For 12 crystals that contain oxygen, we calculated band gaps with rSCAN, using VASP. The results are given in the following table. Structural relaxation had been done separately, with LDA, prior to the calculations reported here. The mean atomic mass listed in the table is not a calculated result. It follows directly from the chemical formula.

| crystal | structure | band gap (eV) | mean atomic mass (u) |
|---|---|---|---|
| TiIrO3 | R3c | 0.000 | 58 |
| SrNbSeO2 | P4/mmm | 0.000 | 58 |
| MnCd2NiO4 | P3m1 | 0.000 | 50 |
| CdNiO2 | P3m1 | 0.000 | 51 |
| MnCdO2 | P3m1 | 0.000 | 50 |
| TiRuO3 | R3c | 0.461 | 39 |
| CsBiO2 | P4mm | 1.251 | 93 |
| AgTcO4 | I4_1/a | 1.288 | 45 |
| NaNbO3 | R3c | 3.170 | 33 |
| La2ScAlO6 | P4/mmm | 3.413 | 45 |
| Zr2SiGeO8 | I-4 | 4.848 | 34 |
| SiGeO4 | P2_1 | 4.992 | 27 |

The mean band gap is 2.158 eV for the crystals outside the group of 3 that contain cadmium, and 0.000 eV within that group. The mean atomic mass and the band gap tend to move in opposite directions: a higher mean atomic mass usually comes with a smaller band gap. Against this trend, CsBiO2 has a higher mean atomic mass than MnCd2NiO4 (93 u versus 50 u), and still the band gap of CsBiO2 is larger: 1.251 eV against 0.000 eV.